### Calculated volume per atom, density, lattice parameter c and band gap of crystals of space group I4/mcm that contain tin

The following values of volume per atom, density, lattice parameter c and band gap were obtained from PBEsol calculations in Quantum ESPRESSO for 6 crystals of space group I4/mcm that contain tin.

| crystal | volume per atom (Å³) | density (g/cm³) | c (Å) | band gap (eV) |
|---|---|---|---|---|
| RuSn2 | 19.180 | 9.768 | 5.706 | 0.0 |
| CoSn2 | 17.688 | 9.274 | 5.399 | 0.0 |
| MnSn2 | 18.758 | 8.627 | 5.318 | 0.0 |
| ZnSnO3 | 11.765 | 6.551 | 7.710 | 0.5 |
| CaSnO3 | 12.539 | 5.477 | 8.126 | 2.3 |
| MgSnO3 | 11.853 | 5.352 | 7.849 | 1.6 |

The mean band gap is 1.5 eV for the 3 crystals that contain oxygen and 0.0 eV for the others. Crystals with a larger band gap tend to have a larger lattice parameter c as well.